**Computed band gaps for crystals of four elements**

The table lists band gaps for 14 crystals of four elements, calculated with LDA in GPAW. Before this step, each structure was relaxed with PBE. Mean atomic mass is not a calculated result. It follows from the formula.

```
crystal     structure  band gap (eV)  mean atomic mass (u)
ZrSiSnC          P3m1           0.00                 62.51
Ca4Au2PbBi       R-3m           0.00                121.30
TaWCN            Pmm2           0.00                 97.70
GaInTeSe       P4/mmm           0.00                 97.78
Ni4CuAuSn2       R-3m           0.00                 91.59
AlGa5As5P          Pm           0.39                 65.10
Sc4Al2InN7         Cm           0.89                 31.90
Al2GaIn3N6         Cm           0.89                 46.02
LaFeBi2O6          R3           0.99                 70.87
Na3YZnSe4       P-43m           1.21                 59.90
ScAl2InN4        P2/m           1.77                 33.72
Hf4SN4O            Cm           2.85                 81.80
NbAlSi2O8       I-4m2           3.02                 25.34
Li8SiGeO8        Amm2           4.36                 15.79
```

- The table shows band gap falling as mean atomic mass rises. Crystals with a higher mean atomic mass mostly have a smaller band gap.
- Hf4SN4O and Sc4Al2InN7 go against this tendency. Hf4SN4O has the higher mean atomic mass (81.80 u against 31.90 u), yet its band gap is larger: 2.85 eV against 0.89 eV.
- Averaged over the 4 crystals that contain oxygen, band gap is 2.81 eV. Over the remaining crystals it is 0.52 eV.